Calculated mean nearest-neighbour distance and effective electron mass, sheets that contain selenium

The table lists mean nearest-neighbour distance and effective electron mass for 10 sheets that contain selenium. We compute all values with PBE in GPAW 26.7.0.

```
crystal        mean nearest-neighbour distance (Å)  electron mass (mₑ)
ScBiSb2Te4Se2                                 2.84               0.167
SnSe2                                         2.74               0.333
PtSe2                                         2.53               0.285
BiAsTeSe2                                     2.82               0.091
GeSnSe2                                       2.63               0.283
Bi4Te3Se3                                     2.98               0.101
Ga4TeSeS2                                     2.44               0.194
In8Te4Se3S                                    2.74               0.188
BiSb3Te4Se2                                   3.00               0.099
GaIn3Se3S                                     2.56               0.182
```

SnSe2 has the largest effective electron mass in the table, at 0.333 mₑ, and BiAsTeSe2 the smallest, at 0.091 mₑ. The table shows the mean nearest-neighbour distance mostly running against the effective electron mass: larger effective electron mass, smaller mean nearest-neighbour distance. SnSe2 and Ga4TeSeS2 do not fit the tendency. With the larger effective electron mass (0.333 mₑ against 0.194 mₑ), SnSe2 still has the larger mean nearest-neighbour distance (2.74 Å against 2.44 Å). One more counterexample comes from Bi4Te3Se3 and BiAsTeSe2. For effective electron mass, we get 0.101 mₑ for Bi4Te3Se3 and 0.091 mₑ for BiAsTeSe2. For mean nearest-neighbour distance, we get 2.98 Å for Bi4Te3Se3 and 2.82 Å for BiAsTeSe2. So Bi4Te3Se3 has the larger effective electron mass but the larger mean nearest-neighbour distance. We split the table: 6 crystals contain tellurium and average 0.140 mₑ for the effective electron mass, the remaining ones 0.271 mₑ.